For each of 9 films that contain nickel, the file records the mean nearest-neighbour distance and work function as calculated with PBE using VASP 6.6.1.

```
crystal        crystal structure   film  mean nearest-neighbour distance (Å)  work function (eV)
NiS(10-10)             NiAs type  6.0 Å                               2.3109                5.39
Ni2Rh3(100)                 C2/m  7.5 Å                               2.5379                4.80
NiCu2Pt(010)                C2/m  8.0 Å                               2.5059                4.72
NiPtSiGe(100)             Pmn2_1  7.1 Å                               2.3537                4.70
NiIrSiGe(100)             Pmn2_1  3.5 Å                               2.3214                4.67
Al5Ni(100)                  Cmmm  7.8 Å                               2.6117                4.43
InNi2Sn(110)             Heusler  9.0 Å                               2.6745                4.41
NiPtSn2(010)                Pnnm  7.1 Å                               2.6150                4.29
HfNi(001)                   Cmcm  8.1 Å                               2.5734                4.02
```

As a rule, though not without exception, a larger work function is accompanied by a smaller mean nearest-neighbour distance in this set. The trend does not hold for Ni2Rh3(100) and NiIrSiGe(100). Although Ni2Rh3(100) has the larger work function of the two (4.80 eV versus 4.67 eV), its mean nearest-neighbour distance of 2.5379 Å is larger than that of NiIrSiGe(100) (2.3214 Å).